Values for ionisation energy and minimum direct gap of 10 films that contain gallium come from PW91 calculations run in VASP 6.6.1. Relaxation was done separately, with PBEsol.

```
crystal,crystal structure,film,ionisation energy (eV),minimum direct gap (eV)
GaAlP2(11-20),R3m,9.6 Å,5.58,1.5
GaInAs2(11-20),R3m,4.2 Å,5.20,1.7
Ga3SbAs2(010),Imm2,18.5 Å,4.58,0.5
Ba3GaN3(0001),–,"8 Å, Ga at the surface",2.93,0.8
AlGa4Sb5(11-20),R3m,8.7 Å,4.62,1.0
GaInSbAs(11-20),R3m,8.6 Å,4.77,0.8
VGaC2(11-20),P6_3mc,8.3 Å,4.52,0.5
LiGaS2(10-10),P-3m1,18.3 Å,6.32,1.5
GaInSb2(11-20),P3m1,8.9 Å,4.79,1.1
Ga5Sb2As2P(11-20),R3m,8.2 Å,4.83,1.1
```

LiGaS2(10-10) has the highest ionisation energy (6.32 eV), Ba3GaN3(0001) the lowest (2.93 eV). Where the minimum direct gap is larger, the ionisation energy is mostly higher as well. Compare Ba3GaN3(0001) and Ga3SbAs2(010): the minimum direct gap of Ba3GaN3(0001) is larger (0.8 eV against 0.5 eV), while its ionisation energy is lower (2.93 eV against 4.58 eV).